# Outward shift of the neighbours and maximum shift of a host atom in point defects in crystals that contain zinc

For 10 point defects in crystals that contain zinc, outward shift of the neighbours and maximum shift of a host atom were calculated with Stillinger-Weber, using LAMMPS. The table gives the results.

| crystal | crystal structure | defect | mean outward shift of neighbours (Å) | max. shift of a host atom (Å) |
|---|---|---|---|---|
| Zn5Cd3Se4S4 | Cm | Cd vacancy (site 3 of 3), cell of 31 atoms | -0.14 | 0.35 |
| Zn3Te2Se | P3m1 | Se-on-Te antisite (site 1 of 2), cell of 24 atoms | -0.12 | 0.16 |
| Zn2TeSe | P-4m2 | Zn-on-Te antisite, cell of 32 atoms | -0.07 | 0.07 |
| Zn2Cd3TeSe4 | Imm2 | Se vacancy (next to 3 Cd and 1 Zn), cell of 29 atoms | -0.02 | 0.10 |
| Zn3Se2S | P3m1 | Se-on-S antisite, cell of 24 atoms | 0.07 | 0.08 |
| Zn2SeS | P-4m2 | Se-on-S antisite, −0.8% biaxial strain in the (001) plane, cell of 32 atoms | 0.07 | 0.07 |
| ZnCd2S3 | Imm2 | Cd-on-Zn antisite, cell of 30 atoms | 0.12 | 0.12 |
| ZnCd2HgS4 | P3m1 | Cd-on-Zn antisite, cell of 32 atoms | 0.12 | 0.15 |
| Zn2Cd2Te3Se | Pmm2 | Te-on-Se antisite, cell of 32 atoms | 0.13 | 0.15 |
| Zn3Cd3Te4S2 | P3m1 | Te-on-S antisite (next to 4 Cd), cell of 36 atoms | 0.18 | 0.20 |

The Te-on-S antisite in Zn3Cd3Te4S2 has the largest outward shift of the neighbours in the table, 0.18 Å. The Cd vacancy in Zn5Cd3Se4S4 has the smallest, -0.14 Å. Sorting by maximum shift of a host atom does not bring out any clear order in outward shift of the neighbours. Mean outward shift of the neighbours: -0.01 Å for the 7 crystals that contain selenium, 0.14 Å for the others.